# Crystals that contain tin, computed volume per atom and net spin moment per atom

For 7 crystals that contain tin, the volume per atom and net spin moment per atom were calculated with PBE+U using VASP. The results are collected in the following table. The column for mean atomic mass requires no calculation of the kind described above. It is determined by the formula.

| crystal | structure | volume per atom (Å³) | mean atomic mass (u) | net moment per atom (μB) |
|---|---|---|---|---|
| Eu4SnSb2 | I-42d | 34.7 | 139 | 0.00 |
| EuCu9Sn4 | I4/mcm | 17.0 | 86 | 0.50 |
| Sr2VSn2O6 | Cmce | 16.2 | 51 | 0.00 |
| Cs2Ni3SnF12 | R-3m | 16.8 | 44 | 0.11 |
| Cr2Sn2O7 | I4_1/amd | 11.8 | 41 | 0.00 |
| NaNiSnF6 | P321 | 13.6 | 35 | 0.15 |
| Li4Mn5Sn3O16 | Cm | 11.4 | 33 | 0.68 |

Of the crystals in the table, Eu4SnSb2 has the largest volume per atom (34.7 Å³) and Li4Mn5Sn3O16 the smallest (11.4 Å³). On the whole, the volume per atom is larger where the mean atomic mass is higher, though the tendency is not strict. Comparing Sr2VSn2O6 with Cs2Ni3SnF12 gives a counterexample. The mean atomic mass is higher for Sr2VSn2O6 (51 u against 44 u), while the volume per atom is smaller (16.2 Å³ against 16.8 Å³).